Crystals of space group P-4m2: calculated effective hole mass and band gap

We calculated the effective hole mass and band gap of 6 crystals of space group P-4m2 with WC in Quantum ESPRESSO, and the table collects the results. A relaxation with PBE preceded these calculations and fixed the structures.

\begin{tabular}{lrr}
\hline
crystal & hole mass (mₑ) & band gap (eV) \\
\hline
YNbO4 & 1.442 & 1.646 \\
Hf3TiS8 & 0.282 & 0.330 \\
Al2SbAs & 0.179 & 1.029 \\
ZrHfS4 & 0.371 & 0.712 \\
ScNbO4 & 1.416 & 1.861 \\
LuNbO4 & 1.496 & 1.739 \\
\hline
\end{tabular}

The effective hole mass ranges from 0.179 mₑ for Al2SbAs to 1.496 mₑ for LuNbO4. Comparing any two crystals, the one with the larger band gap usually has the larger effective hole mass too. The tendency does not hold for Al2SbAs and Hf3TiS8. Although Al2SbAs has the larger band gap, 1.029 eV compared with 0.330 eV, its effective hole mass of 0.179 mₑ is smaller than the 0.282 mₑ of Hf3TiS8. A mean effective hole mass of 1.451 mₑ holds for the 3 crystals that contain niobium, against 0.277 mₑ for the rest.